Crystals of space group Pmmm compared by lattice parameter c, formation energy and effective electron mass

Each row of the table is one of 14 crystals of space group Pmmm, and the columns give the lattice parameter c, formation energy and effective electron mass. These values were obtained by calculation with PBEsol in Quantum ESPRESSO 7.5.

```
crystal	c (Å)	formation energy (eV/atom)	electron mass (mₑ)
CsPbIBrCl	6.2955	-1.369	0.16
CsSnI2Br	8.2218	-1.173	0.21
Ti2SiSnO8	6.5092	-2.584	0.78
MgAgHBr2	7.4606	-0.577	0.32
BaSrZrTiO6	5.7132	-3.296	0.59
BaCaZrHfO6	5.8331	-3.348	0.48
KAlAgF5	5.9640	-2.701	0.65
Si2GeSnO8	6.2981	-2.166	0.30
BaSrTiSnO6	5.6842	-2.766	0.40
SrHfTiPbO6	5.6583	-2.903	0.73
YScAl2N4	6.2746	-1.347	0.22
Sc2AlInN4	6.2730	-1.246	0.27
BaMgZrHfO6	5.8159	-3.031	0.39
Si2SnPbO8	6.5285	-1.890	0.22
```

The largest effective electron mass belongs to Ti2SiSnO8 (0.78 mₑ), the smallest to CsPbIBrCl (0.16 mₑ). There is a tendency here, though not a strict law. A larger effective electron mass generally goes with a lower formation energy.

Not every pair follows this rule. Ti2SiSnO8 has a larger effective electron mass than BaCaZrHfO6 (0.78 mₑ against 0.48 mₑ), yet its formation energy is higher: -2.584 eV/atom against -3.348 eV/atom. The same kind of deviation appears for MgAgHBr2 and CsPbIBrCl. Although MgAgHBr2 has the larger effective electron mass of the two (0.32 mₑ versus 0.16 mₑ), its formation energy is higher: -0.577 eV/atom for MgAgHBr2 and -1.369 eV/atom for CsPbIBrCl. If we take only the crystals that contain titanium, there are 4 of them, and their mean effective electron mass is 0.62 mₑ. The remaining ones come to 0.32 mₑ.

It is worth remembering that not all of these crystals may be possible to make. Calculations like these cannot tell us that, and some exist only on paper.